### Calculated bulk moduli of crystals of two elements

We calculate the bulk moduli of 14 crystals of two elements with PBEsol in the unnamed code, and the following table reports the results. The mean atomic mass does not come from the calculations. It follows directly from the formula.

```
crystal  structure  bulk modulus (GPa)  mean atomic mass (u)
AgZn        P4/mmm                 115                  86.6
Cu3Ge        P-6m2                 132                  65.8
LaRu2        Fd-3m                 161                 113.7
Al3Sc       I4/mmm                  87                  31.5
NiTe2        P-3m1                  63                 104.6
MoPt3         R-3m                 284                 170.3
NbPd          R-3m                 199                  99.7
CdS          Fm-3m                  84                  72.2
CdO         P6_3mc                  96                  64.2
SmBi     rock salt                  41                 179.7
MnPd     CsCl type                 156                  80.7
CrB2     AlB2 type                 222                  24.5
IrMn        P4/mmm                 315                 123.6
YGa           Cmcm                  73                  79.3
```

Knowing the mean atomic mass of a crystal in this table tells little about its bulk modulus. IrMn shows the highest bulk modulus in the table (315 GPa), while SmBi shows the lowest (41 GPa).